**Static permittivity, electronic permittivity and volume per atom of crystals that contain silicon**

Listed here are the static permittivity, electronic permittivity and volume per atom of 6 crystals that contain silicon. All values were obtained from PBEsol calculations run in the unnamed plane-wave code.

```
crystal	structure	static relative permittivity	electronic relative permittivity	volume per atom (Å³)
SiO2	I-42d	3.95	2.2	15.2
SnSiO4	I-4	5.06	2.6	17.8
Y2Si2O7	C2/m	9.20	3.3	12.9
Si2GeN4	Pm	8.84	4.6	11.1
Si2Ge3SnN8	C2	12.48	5.7	11.3
Zr2HfSi3N8	P1	20.51	7.0	11.6
```

In terms of volume per atom, SnSiO4 comes out on top with 17.8 Å³, and Si2GeN4 at the bottom with 11.1 Å³. A larger volume per atom mostly goes together with a lower electronic permittivity in this table. A counterexample is given by Zr2HfSi3N8 and Si2GeN4. Although Zr2HfSi3N8 has the larger volume per atom (11.6 Å³ against 11.1 Å³), a higher electronic permittivity is obtained for it (7.0 against 4.6). Averaged over the 3 crystals that contain oxygen, the volume per atom comes to 15.3 Å³, while the other crystals give a mean of 11.3 Å³.